Work function and density of states near the Fermi level of sheets that contain selenium

Here you find 12 sheets that contain selenium with their work function and density of states near the Fermi level, all calculated with r2SCAN using VASP. I took crystal structures that had already been relaxed with PBEsol.

```
crystal     work function (eV)  DOS within 0.2 eV of the Fermi level (states/eV per atom)
SrSbSe2Br                  4.7                                                       0.36
Ta3Se4S2                   4.9                                                       0.47
VSe2                       5.1                                                       0.81
Nb3Se4S2                   5.1                                                       0.57
GaSbSe3                    5.3                                                       0.29
Ta2SnSe2S4                 5.4                                                       0.19
Mo3Se2S4                   5.4                                                       0.22
VSnSe4                     5.7                                                       0.36
TiSnSe3S                   5.9                                                       0.18
VSnSe2S2                   5.9                                                       0.35
Zr2Sn2Se7S                 6.0                                                       0.13
ZrSnSe4                    6.0                                                       0.15
```

A larger work function tends to come with a lower density of states near the Fermi level here, although the pattern is not strict. Among the exceptions I count VSnSe2S2 and Ta2SnSe2S4. Here the crystal with the larger work function, VSnSe2S2 (5.9 eV against 5.4 eV), has the higher density of states near the Fermi level (0.35 states/eV per atom against 0.19 states/eV per atom). The density of states near the Fermi level ranges from 0.13 states/eV per atom for Zr2Sn2Se7S up to 0.81 states/eV per atom for VSe2.